Below are the minimum direct gap and ionisation energy of 10 films that contain oxygen. Every value was computed with SCAN using VASP. For the structures, we used geometries relaxed with PBEsol.

| crystal | crystal structure | film | minimum direct gap (eV) | ionisation energy (eV) |
|---|---|---|---|---|
| YNbO4(001) | P2/c | 5.3 Å | 4.580 | 7.579 |
| Mg4ZnO5(100) | C2/m | 4.3 Å | 0.805 | 4.522 |
| Al3InO6(0001) | – | 9 Å, In at the surface | 2.392 | 4.667 |
| TaAlO4(001) | – | 10 Å, O at the surface | 3.408 | 7.133 |
| HfO2(010) | P2_1/c | 5.2 Å | 2.360 | 4.095 |
| MgWO4(110) | I4_1/amd | 4.8 Å | 3.986 | 7.740 |
| Ga2CuAgO4(11-20) | P-6m2 | 6.0 Å | 0.735 | 4.929 |
| RbNaLi2O2(100) | Pmn2_1 | 6.9 Å | 1.778 | 3.014 |
| BeO(11-20) | wurtzite | 8.1 Å | 6.751 | 7.725 |
| MgZnO2(100) | Pmn2_1 | 9.8 Å | 2.603 | 5.975 |

Crystals with a larger minimum direct gap mostly show a higher ionisation energy as well, with some exceptions. Comparing HfO2(010) and Ga2CuAgO4(11-20) shows an exception. The minimum direct gap is larger for HfO2(010) (2.360 eV) than for Ga2CuAgO4(11-20) (0.735 eV). The ionisation energy, however, is lower for HfO2(010) (4.095 eV) than for Ga2CuAgO4(11-20) (4.929 eV). The ionisation energy is highest for MgWO4(110) and lowest for RbNaLi2O2(100), at 7.740 eV and 3.014 eV respectively.